**On the band gap and formation energy of crystals of space group Pm that contain tellurium**

The following table holds calculated band gap and formation energy for 8 crystals of space group Pm that contain tellurium. The calculations used PBE+D3(BJ) and were run in Quantum ESPRESSO 7.5. The mean atomic mass requires no calculation of the crystal. It follows from the formula alone.

```
crystal        band gap (eV)  formation energy (eV/atom)  mean atomic mass (u)
LiInBiSb7Te14            0.0                       -0.21                 123.7
LiInBi7SbTe14            0.0                       -0.27                 145.5
Sb2As2Te3Se3             0.2                       -0.07                 101.3
BiSb3Te2Se4              0.3                       -0.22                 114.5
Bi4Sb4TeSe6S5            0.3                       -0.33                 104.2
Bi3SbTe3S3               0.4                       -0.33                 122.8
Ga8Te3Se3S2              0.5                       -0.48                  77.6
Al8Te3Se3S2              0.9                       -0.55                  56.2
```

As a tendency, the band gap is smaller in those crystals whose formation energy is higher. Sb2As2Te3Se3 and LiInBi7SbTe14 go against this tendency: Sb2As2Te3Se3 has the higher formation energy of the two (-0.07 eV/atom against -0.27 eV/atom), yet its band gap, 0.2 eV, is larger than that of LiInBi7SbTe14, 0.0 eV.